Computed density, minimum direct gap and volume per atom, crystals that contain bromine

Given: the density, minimum direct gap and volume per atom of 10 crystals that contain bromine, as calculated with HSE06 in the unnamed plane-wave code. The mean atomic mass is not a calculated result. It follows from the formula.

\begin{tabular}{lrrrrr}
\hline
crystal & structure & density (g/cm³) & minimum direct gap (eV) & volume per atom (Å³) & mean atomic mass (u) \\
\hline
InBr & Cmcm & 4.8 & 2.0 & 33.853 & 97 \\
InSb2BrO4 & P4/mmm & 6.6 & 2.6 & 15.708 & 63 \\
InBi2BrO4 & P4/mmm & 8.3 & 3.1 & 16.822 & 85 \\
CsIBr2 & R-3m & 4.1 & 3.3 & 42.590 & 105 \\
CsSnBr3 & Pnma & 4.2 & 3.4 & 38.500 & 98 \\
CsGeBr3 & Pnma & 4.2 & 3.6 & 35.589 & 89 \\
CsPbBr3 & Pnma & 4.9 & 3.9 & 39.588 & 116 \\
Ca2AuBrO2 & R-3m & 5.4 & 4.1 & 19.997 & 65 \\
CsSrBr3 & Pnma & 3.8 & 5.5 & 40.418 & 92 \\
CsBaBr3 & Pnma & 4.0 & 5.5 & 42.612 & 102 \\
\hline
\end{tabular}

The highest density belongs to InBi2BrO4, at 8.3 g/cm³, and the lowest density to CsSrBr3, at 3.8 g/cm³. Crystals with a higher density mostly have a smaller volume per atom. The tendency does not hold for CsPbBr3 against CsGeBr3. With a density of 4.9 g/cm³ against 4.2 g/cm³, CsPbBr3 still has a volume per atom of 39.588 Å³, which is larger than the 35.589 Å³ of CsGeBr3. The higher density of CsPbBr3 comes from its heavier atoms alone: mean atomic mass 116 u, compared with 89 u for CsGeBr3. This outweighs its larger volume per atom, since density is mass over volume per atom. Those that contain oxygen, 3 in all, average 6.8 g/cm³ in density. The remaining crystals average 4.3 g/cm³.